Calculated values of defect formation energy and maximum gap near the Fermi level follow for 8 point defects in crystals that contain yttrium. Method: PBEsol. Program: Quantum ESPRESSO.

```json
[
  {"crystal": "Y3Sc2GaN6", "crystal structure": "P3m1", "defect": "Sc-on-Y antisite (site 3 of 3), cell of 36 atoms", "defect formation energy (eV)": -0.408, "max. gap near the Fermi level (eV)": 0.28},
  {"crystal": "LaYCl6", "crystal structure": "P-6", "defect": "Li interstitial, cell of 25 atoms", "defect formation energy (eV)": -0.007, "max. gap near the Fermi level (eV)": 4.16},
  {"crystal": "LaYH6O6", "crystal structure": "P-6", "defect": "O interstitial, cell of 29 atoms", "defect formation energy (eV)": 0.341, "max. gap near the Fermi level (eV)": 3.97},
  {"crystal": "YScO3", "crystal structure": "R3c", "defect": "Y-on-Sc antisite, cell of 30 atoms", "defect formation energy (eV)": 0.401, "max. gap near the Fermi level (eV)": 4.55},
  {"crystal": "LaYSc2O6", "crystal structure": "R3", "defect": "O interstitial, cell of 31 atoms", "defect formation energy (eV)": 0.411, "max. gap near the Fermi level (eV)": 3.51},
  {"crystal": "YSc2InN4", "crystal structure": "R3m", "defect": "Y-on-Sc antisite (site 1 of 2), cell of 32 atoms", "defect formation energy (eV)": 0.500, "max. gap near the Fermi level (eV)": 0.65},
  {"crystal": "YSc3InN5", "crystal structure": "R3m", "defect": "Y-on-Sc antisite (site 2 of 3), cell of 30 atoms", "defect formation energy (eV)": 0.549, "max. gap near the Fermi level (eV)": 0.43},
  {"crystal": "LaYO3", "crystal structure": "P3m1", "defect": "La interstitial, cell of 31 atoms", "defect formation energy (eV)": 5.801, "max. gap near the Fermi level (eV)": 3.20}
]
```

The maximum gap near the Fermi level of the Y-on-Sc antisite in YScO3 is the largest in the set (4.55 eV). The maximum gap near the Fermi level of the Sc-on-Y antisite in Y3Sc2GaN6 is the smallest (0.28 eV). In this table the defect formation energy and the maximum gap near the Fermi level show no clear relation. Mean maximum gap near the Fermi level: 0.45 eV for the 3 crystals that contain nitrogen, 3.88 eV for the rest. Each defect is neutral. Its energy counts atoms as exchanged with the pure elements.